## Table of change in volume per atom, distance to the site's neighbours and density of states near the Fermi level for point defects in crystals that contain tantalum

15 point defects in crystals that contain tantalum listed. Their change in volume per atom, distance to the site's neighbours and density of states near the Fermi level were calculated with PBE, run in GPAW 26.7.0.

| crystal | crystal structure | defect | change in volume (%) | mean distance to neighbours (Å) | DOS within 0.4 eV of the Fermi level (states/eV per atom) |
|---|---|---|---|---|---|
| TaNb3Al12 | Pmmm | 8.33% Ge | -0.12 | 2.85 | 0.249 |
| Ta5VC6 | P-3m1 | 6.67% W | -0.41 | 2.22 | 0.382 |
| TaNbRu2 | P4/mmm | 25% W, −0.8% biaxial strain in the (001) plane | 0.14 | 2.66 | 0.865 |
| TaVC2 | R-3m | 14.3% Hf | 0.78 | 2.24 | 0.437 |
| TaNbCN | P3m1 | 25% H | 0.59 | 2.30 | 0.442 |
| TaB2 | P6/mmm | Nb-doped, +0.75% biaxial strain in the (0001) plane, cell of 24 atoms | -0.01 | 2.45 | 0.322 |
| HfTaSi | Fmmm | 25% Nb | 0.22 | 3.10 | 0.541 |
| HfTaNbC3 | P3m1 | Ti-doped, cell of 24 atoms | -0.65 | 2.23 | 0.281 |
| TiTa2NbC4 | P2/m | 25% Hf | 1.50 | 2.26 | 0.319 |
| TaNbAl6 | P4/mmm | 16.7% Zn | -0.05 | 2.82 | 0.303 |
| TaSi3Ge2C2 | Pm | 25% B | 7.06 | 1.95 | 0.286 |
| ScTaInC | P-6m2 | 12.5% Pb | 0.17 | 3.22 | 0.335 |
| TaNbN2 | Pmm2 | 25% Sb, −1% biaxial strain in the (010) plane | 1.42 | 2.35 | 0.126 |
| TaPbS2 | P6_3/mmc | 25% O | -8.44 | 2.22 | 0.326 |
| TaSiC2 | P6_3mc | Fe-doped, cell of 32 atoms | 0.18 | 2.04 | 0.357 |

In this table, distance to the site's neighbours does not track density of states near the Fermi level in any visible way.